### Calculated minimum direct gap and effective hole mass of crystals that contain selenium

Calculations with SCAN in VASP give the minimum direct gap and effective hole mass of the 10 crystals that contain selenium listed below. The crystal structures had been relaxed with PBE+D3(BJ) before these calculations. The mean atomic mass in the table follows from the formula alone and needs no calculation.

| crystal | mean atomic mass (u) | minimum direct gap (eV) | hole mass (mₑ) |
|---|---|---|---|
| Ga4Te2SeS (P3m1) | 80.6 | 0.448 | 0.2 |
| In4Te2SeS (Pm) | 103.2 | 0.524 | 0.2 |
| Ga4Te2SeS (Pm) | 80.6 | 0.830 | 0.3 |
| In2SeS (P6_3mc) | 85.2 | 0.860 | 0.2 |
| ScSbTe2Se (P2_1/m) | 100.2 | 0.890 | 0.3 |
| Mo2Se3S (P-6m2) | 76.8 | 0.981 | 1.1 |
| Pt2SnSe3S3 (Cm) | 93.6 | 1.066 | 0.4 |
| WMoSe2S2 (P-6m2) | 83.6 | 1.181 | 0.7 |
| MoSeS (Imm2) | 69.0 | 1.457 | 0.8 |
| Al4Te2SeS (P3m1) | 59.3 | 1.716 | 0.3 |

Of all entries, Al4Te2SeS shows the largest minimum direct gap and Ga4Te2SeS (P3m1) the smallest minimum direct gap. In general, the minimum direct gap is larger where the effective hole mass is larger, though not in every case. The tendency does not hold for Mo2Se3S and Al4Te2SeS. The effective hole mass of Mo2Se3S is larger (1.1 mₑ against 0.3 mₑ), but its minimum direct gap is smaller (0.981 eV against 1.716 eV).